## Crystals of two elements: density of states near the Fermi level and Fermi velocity

The density of states near the Fermi level and Fermi velocity shown here were calculated for 13 crystals of two elements with Quantum ESPRESSO at the rVV10 level. The geometries come from a prior relaxation with PBEsol. The mean atomic mass needs no calculation, since it follows from each formula.

| crystal | structure | mean atomic mass (u) | DOS within 0.2 eV of the Fermi level (states/eV per atom) | mean Fermi velocity (×10⁵ m/s) |
|---|---|---|---|---|
| W2Mo | Fmmm | 155 | 0.5 | 7.75 |
| TiS | NiAs type | 40 | 0.6 | 2.73 |
| PdRh | P4/mmm | 105 | 1.8 | 3.58 |
| Mo2N | R-3m | 69 | 0.6 | 4.05 |
| CaSi | Cmcm | 34 | 0.4 | 3.69 |
| LuTe | NiAs type | 151 | 0.8 | 4.00 |
| ReW2 | Fmmm | 185 | 0.7 | 6.75 |
| InAg3 | P-3m1 | 110 | 0.3 | 10.96 |
| ZrN | rock salt | 53 | 0.3 | 10.28 |
| TiTe | NiAs type | 88 | 0.7 | 2.38 |
| HfN | rock salt | 96 | 0.3 | 10.82 |
| Hg2F | CdI2 type | 140 | 0.2 | 10.16 |
| PdBi | NiAs type | 158 | 0.5 | 8.58 |

Density of states near the Fermi level and Fermi velocity mostly change in opposite directions, with higher densities of states near the Fermi level going along with lower Fermi velocities. The trend does not always hold. LuTe has a higher density of states near the Fermi level than TiS (0.8 states/eV per atom against 0.6 states/eV per atom), yet its Fermi velocity is higher: 4.00 ×10⁵ m/s compared with 2.73 ×10⁵ m/s. The tendency likewise fails for ReW2 and CaSi. With 0.7 states/eV per atom against 0.4 states/eV per atom, ReW2 has the higher density of states near the Fermi level, while its Fermi velocity (6.75 ×10⁵ m/s) is higher than that of CaSi (3.69 ×10⁵ m/s). No crystal in the table exceeds the density of states near the Fermi level of PdRh, 1.8 states/eV per atom, and none falls below that of Hg2F, 0.2 states/eV per atom.